Density and volume per atom of crystals that contain lanthanum

The density and volume per atom given here for 11 crystals that contain lanthanum are results of r2SCAN calculations run in VASP 6.6.1.

| crystal | structure | density (g/cm³) | volume per atom (Å³) |
|---|---|---|---|
| Sr3LaBi2 | Immm | 5.91 | 38.4 |
| La2Se2S | P-3m1 | 5.38 | 28.9 |
| LaPtSn | half-Heusler | 9.30 | 27.0 |
| LaGa2 | Imma | 6.73 | 22.9 |
| La2InNi2 | P4/mbm | 7.52 | 22.5 |
| LaAl2Ge2 | P-3m1 | 5.01 | 22.4 |
| LaScCu2Te2O2 | P4mm | 6.62 | 18.7 |
| NaLaZr2O6 | P4/mmm | 5.25 | 13.9 |
| LaLuSc2O6 | I-42m | 6.54 | 12.7 |
| LaTiAlPbO6 | P4_2/mmc | 7.44 | 11.5 |
| LaLuAl2O6 | P4/mmm | 7.47 | 10.3 |

No clear trend links the density to the volume per atom here. The density equals the mean atomic mass divided by the volume per atom. With the mass in u and the volume in Å³, multiplying by 1.6605 gives the density in g/cm³.